Mean nearest-neighbour distance, surface energy and band gap of films with (001) faces that contain oxygen

Calculated values of mean nearest-neighbour distance, surface energy and band gap for 7 films with (001) faces that contain oxygen follow. Method: PBEsol, program: VASP 6.6.1.

```
crystal       crystal structure    film  mean nearest-neighbour distance (Å)  surface energy (J/m²)  band gap (eV)
PtO2(001)                  Pnnm   6.3 Å                                 1.93                  2.412           0.00
AuO2(001)              I4_1/amd  11.8 Å                                 2.06                  1.505           0.00
TiGeO4(001)              P2_1/c   4.9 Å                                 1.80                  1.049           2.45
BaO(001)              rock salt  16.8 Å                                 2.63                  0.366           1.98
SiGeO4(001)              P2_1/c   4.7 Å                                 1.66                  1.081           4.25
Mg2ZnO3(001)               Immm  13.5 Å                                 2.06                  2.199           1.44
BaO2(001)                I4/mmm  10.3 Å                                 1.88                  0.289           2.16
```

As a rule, the entries with larger mean nearest-neighbour distances show smaller band gaps. Compare BaO(001) with PtO2(001): mean nearest-neighbour distance 2.63 Å and 1.93 Å, band gap 1.98 eV and 0.00 eV. Here the larger mean nearest-neighbour distance comes with the larger band gap.